Listed below are the outward shift of the neighbours, maximum shift of a host atom and maximum gap near the Fermi level of 9 antimony vacancies, each computed at the r2SCAN+D3(BJ) level with VASP.

```json
[
  {"crystal": "Sb6Te7Se2", "crystal structure": "C2/m", "defect": "Sb vacancy (site 2 of 2), cell of 29 atoms", "mean outward shift of neighbours (Å)": 0.06, "max. shift of a host atom (Å)": 0.34, "max. gap near the Fermi level (eV)": 0.3},
  {"crystal": "Sb4Te5Se", "crystal structure": "C2/m", "defect": "Sb vacancy (next to 1 Se and 5 Te), cell of 29 atoms", "mean outward shift of neighbours (Å)": -0.02, "max. shift of a host atom (Å)": 0.22, "max. gap near the Fermi level (eV)": 0.3},
  {"crystal": "BiSb3Se6", "crystal structure": "R3m", "defect": "Sb vacancy (site 1 of 3), cell of 29 atoms", "mean outward shift of neighbours (Å)": 0.04, "max. shift of a host atom (Å)": 0.32, "max. gap near the Fermi level (eV)": 0.4},
  {"crystal": "BiSb5Te5S4", "crystal structure": "Cm", "defect": "Sb vacancy (site 3 of 5), cell of 29 atoms", "mean outward shift of neighbours (Å)": -0.02, "max. shift of a host atom (Å)": 0.76, "max. gap near the Fermi level (eV)": 0.4},
  {"crystal": "BiSb3Te6", "crystal structure": "R3m", "defect": "Sb vacancy (site 2 of 3), cell of 29 atoms", "mean outward shift of neighbours (Å)": -0.01, "max. shift of a host atom (Å)": 0.12, "max. gap near the Fermi level (eV)": 0.4},
  {"crystal": "Sb4Te3Se3", "crystal structure": "P1", "defect": "Sb vacancy (site 2 of 4), cell of 29 atoms", "mean outward shift of neighbours (Å)": -0.04, "max. shift of a host atom (Å)": 0.32, "max. gap near the Fermi level (eV)": 0.5},
  {"crystal": "Sb4Se3S3", "crystal structure": "P2_1/m", "defect": "Sb vacancy (next to 5 S and 1 Se), cell of 39 atoms", "mean outward shift of neighbours (Å)": 0.09, "max. shift of a host atom (Å)": 0.67, "max. gap near the Fermi level (eV)": 0.6},
  {"crystal": "ScSb3Te4Se2", "crystal structure": "Pm", "defect": "Sb vacancy (site 2 of 3), cell of 29 atoms", "mean outward shift of neighbours (Å)": 0.13, "max. shift of a host atom (Å)": 0.62, "max. gap near the Fermi level (eV)": 0.8},
  {"crystal": "Sb2Se3", "crystal structure": "Pnma", "defect": "Sb vacancy (6-fold site), cell of 39 atoms", "mean outward shift of neighbours (Å)": -0.05, "max. shift of a host atom (Å)": 0.39, "max. gap near the Fermi level (eV)": 0.9}
]
```

The outward shift of the neighbours was largest for the Sb vacancy in ScSb3Te4Se2 (0.13 Å) and smallest for the Sb vacancy in Sb2Se3 (-0.05 Å). A comparison of the maximum shift of a host atom with the outward shift of the neighbours revealed no systematic connection for these crystals.